## Computed volume per atom and density of selected crystals that contain gold

This table holds calculated volume per atom and density for 7 crystals that contain gold. The calculations were done in VASP at the r2SCAN level. The mean atomic mass column needs no calculation, since it follows from the formula alone.

| crystal | mean atomic mass (u) | volume per atom (Å³) | density (g/cm³) |
|---|---|---|---|
| NiCuAu2Sn2 (Immm) | 125.60 | 17.64 | 11.824 |
| Ca2AuC (Cmcm) | 72.28 | 21.08 | 5.693 |
| AuHgH3 (cubic perovskite) | 80.12 | 11.64 | 11.431 |
| Cu5Au3Sb8 (P-3m1) | 117.67 | 20.89 | 9.352 |
| Cu2AuSn3 (Cm) | 113.37 | 20.14 | 9.346 |
| In3Au8Bi (P-6m2) | 177.43 | 20.02 | 14.719 |
| In3Ni2Au (Cmmm) | 109.80 | 18.75 | 9.726 |

Crystals with a higher density mostly have a smaller volume per atom. One exception is In3Au8Bi. Its density is higher than that of AuHgH3 (14.719 g/cm³ against 11.431 g/cm³), and still its volume per atom, at 20.02 Å³, is larger than that of AuHgH3, at 11.64 Å³. Although the atoms of In3Au8Bi take up more room than those of AuHgH3, In3Au8Bi is the denser crystal. This is explained by its heavier atoms: the mean atomic mass is 177.43 u for In3Au8Bi and 80.12 u for AuHgH3. Since density is mean atomic mass over volume per atom, the heavier atoms outweigh the extra volume. The highest density in the table belongs to In3Au8Bi, at 14.719 g/cm³. The lowest belongs to Ca2AuC, at 5.693 g/cm³.